## Computed density, volume per atom and band gap of crystals that contain zinc

I ran PBE+D3(BJ) calculations in SIESTA for 10 crystals that contain zinc, and the table gives the density, volume per atom and band gap that came out of them. I did not calculate the mean atomic mass. It comes directly from the chemical formula.

```
crystal               density (g/cm³)  mean atomic mass (u)  volume per atom (Å³)  band gap (eV)
MgZn2CdS4 (P3m1)                 3.74                  49.5                 21.96          1.825
CdZnS2 (P-4m2)                   4.45                  60.5                 22.54          1.610
MgZnCd2Te4 (I-4)                 5.20                 103.1                 32.91          1.334
ZnGa2Se4 (Aem2)                  5.11                  74.4                 24.19          1.247
MgZnCd2Se4 (Amm2)                4.85                  78.8                 26.96          1.175
Mg2Zn3SnSe3S3 (P31m)             4.06                  58.0                 23.72          1.068
MgZnCdO3 (Cmc2_1)                5.18                  41.7                 13.35          1.026
ZnIn2Te4 (I-42m)                 5.66                 115.1                 33.77          0.648
ZnIn2TeSe3 (Cm)                  5.39                  94.2                 29.04          0.626
ZnHgS2 (P3m1)                    6.01                  82.5                 22.80          0.595
```

A larger volume per atom usually goes with a higher mean atomic mass here. ZnGa2Se4 and ZnHgS2 go against this: with 24.19 Å³ against 22.80 Å³, ZnGa2Se4 has the larger volume per atom, while its mean atomic mass (74.4 u) is lower than that of ZnHgS2 (82.5 u). The volume per atom ranges from 13.35 Å³ for MgZnCdO3 to 33.77 Å³ for ZnIn2Te4. The mean volume per atom is 31.91 Å³ for the 3 crystals that contain tellurium and 22.22 Å³ for all other crystals here. Not all of these crystals are known to be makeable, and calculations of this kind cannot settle that. Some exist only on paper.